The maximum atomic spin moment, density of states near the Fermi level and Fermi velocity of crystals of two elements

Calculated maximum atomic spin moment, density of states near the Fermi level and Fermi velocity are given for 12 crystals of two elements. The calculations were done with PBE in GPAW.

```
crystal,max. spin moment of an atom (μB),DOS within 0.2 eV of the Fermi level (states/eV per atom),mean Fermi velocity (×10⁵ m/s)
Ni3Pt (Pmmm),0.76,1.58,2.3
MnN (NiAs type),2.00,0.75,2.4
CuRh (Pmma),0.66,1.25,2.6
FeGe (NiAs type),1.72,0.51,3.3
ZrV (CsCl type),1.50,1.37,3.5
HfRu3 (Cu3Au type),0.00,1.19,4.3
CoGe2 (CdI2 type),0.32,0.70,3.8
InNi3 (Cu3Au type),0.27,0.99,2.3
CoCu2 (P-3m1),1.63,0.76,4.1
NiCu (C2/m),0.23,1.08,2.4
TiGa2 (P6/mmm),0.30,0.86,2.6
MnMo (R-3m),1.72,1.25,3.8
```

Of all entries, the maximum atomic spin moment of MnN is largest (2.00 μB). That of HfRu3 is smallest (0.00 μB). For these crystals, the maximum atomic spin moment cannot be told from the density of states near the Fermi level. No clear relation is found. Averaged over the 3 crystals that contain nickel, the maximum atomic spin moment is 0.42 μB. Averaged over the others, it is 1.09 μB.